The table lists transverse speed of sound and Young's modulus for 10 crystals of space group R-3m that contain carbon. All values were calculated with r2SCAN in the unnamed plane-wave code.

```
crystal    transverse speed of sound (km/s)  Young's modulus (GPa)
Ti2CO                                   5.3                 363.30
ZrTaC2                                  4.5                 502.19
ZrAlC2                                  4.0                 215.03
SiC4                                    9.2                 647.89
Y2C                                     2.6                  79.10
Lu2C                                    2.1                 111.99
Gd2C                                    1.9                  68.60
MgSn3C4N8                               2.5                  65.94
ZrW3C4                                  3.8                 473.62
Ti2AsC                                  3.9                 224.61
```

Where the Young's modulus is higher, the transverse speed of sound is usually higher too. ZrW3C4 and ZrAlC2 go against the tendency. The Young's modulus is higher for ZrW3C4, at 473.62 GPa against 215.03 GPa. Its transverse speed of sound is still lower, at 3.8 km/s against 4.0 km/s. Of all entries, SiC4 has the highest transverse speed of sound (9.2 km/s). Gd2C has the lowest (1.9 km/s).